Calculated gap between filled and empty levels and maximum atomic spin moment of point defects in crystals that contain chlorine

We calculated the gap between filled and empty levels and maximum atomic spin moment of 12 point defects in crystals that contain chlorine with r2SCAN. The runs were done in VASP 6.6.1. The table shows the results. Before these calculations, the structures were relaxed with PBE.

```
crystal     crystal structure                                                             defect  gap between filled and empty levels (eV)  max. spin moment of an atom (μB)
CsK3Cl4                 Pm-3m                         Cl vacancy (next to 6 K), cell of 31 atoms                                      0.57                              0.01
LiCl                rock salt                                       Cl vacancy, cell of 53 atoms                                      1.05                              0.02
AlCl3                       –                                  Cd-doped, sheet, cell of 32 atoms                                      0.00                              0.09
Li5PCl2                  P2/m                                         Mg-doped, cell of 32 atoms                                      0.46                              0.11
Cs2Rb2PCl                R-3m                                         Se-doped, cell of 24 atoms                                      0.00                              0.12
MgCdPCl            I2_12_12_1                                  Cl interstitial, cell of 33 atoms                                      0.44                              0.17
Rb2CaSnCl6                 R3                         Rb vacancy (site 1 of 2), cell of 29 atoms                                      0.45                              0.32
PbICl                    Pnma                                         Se-doped, cell of 24 atoms                                      0.20                              0.36
CsRbCl2O6                 R3m                         Cl vacancy (site 2 of 2), cell of 29 atoms                                      1.80                              0.37
MgCl2                P4_2/mnm  Te-doped, −1% biaxial strain in the (001) plane, cell of 24 atoms                                      1.35                              0.49
BaMgCl2F2                  Cm                                          O-doped, cell of 24 atoms                                      2.34                              0.67
YBi2ClO4               P4/mmm                                         Ti-doped, cell of 32 atoms                                      0.42                              0.74
```

The gap between filled and empty levels varies without a clear pattern as the maximum atomic spin moment changes. The mean gap between filled and empty levels is 1.38 eV for the crystals that contain magnesium. There are 3 of them. The mean for all other crystals is 0.55 eV.